Calculated values (PBE, the unnamed code) of the band gap, volume per atom and density are tabulated for 11 crystals of space group I-4m2. The mean atomic mass is not a calculated result. It follows from the formula. Band gaps from PBE are, as a rule, smaller than the measured gaps.

| crystal | band gap (eV) | volume per atom (Å³) | mean atomic mass (u) | density (g/cm³) |
|---|---|---|---|---|
| GaBiTe2Se | 0.00 | 40.97 | 122.6 | 4.968 |
| ZnCd2Te3 | 0.66 | 33.92 | 112.2 | 5.491 |
| ZnCd2Se3 | 0.61 | 27.55 | 87.9 | 5.295 |
| Al3In2As5 | 0.68 | 25.73 | 68.5 | 4.422 |
| Mg2CdS3 | 2.38 | 24.04 | 42.9 | 2.961 |
| ZnCd2S3 | 1.23 | 23.94 | 64.4 | 4.467 |
| Mg2ZnS3 | 2.78 | 22.10 | 35.0 | 2.632 |
| Al2GaP3 | 1.64 | 20.88 | 36.1 | 2.871 |
| Al2Ga3P5 | 1.57 | 20.87 | 41.8 | 3.326 |
| AlB2P3 | 0.63 | 14.49 | 23.6 | 2.703 |
| La2NbO5 | 0.00 | 14.28 | 56.3 | 6.551 |

A higher density tends to go with a smaller band gap, though not in every case. Against the tendency, the band gap of ZnCd2S3 is larger than that of AlB2P3 (1.23 eV against 0.63 eV), although ZnCd2S3 has the higher density (4.467 g/cm³ against 2.703 g/cm³). The 3 crystals that contain sulfur have a mean band gap of 2.13 eV, the others one of 0.72 eV.